The table below lists the minimum direct gap and mean nearest-neighbour distance of 6 crystals of space group I4/mmm, all calculated with r2SCAN+rVV10 in the unnamed plane-wave code.

```
crystal        minimum direct gap (eV)  mean nearest-neighbour distance (Å)
Ba2SrCaTi4O12                     2.26                               2.1097
ZnPb2F6                           4.66                               2.2021
PaNa3F8                           5.03                               2.2480
CaSe2                             0.81                               2.6337
ZnPb2Cl6                          3.53                               2.6434
ZnPb2Br6                          2.35                               2.7976
```

Sorting by minimum direct gap tells little about the mean nearest-neighbour distance here, as the two do not appear to be related.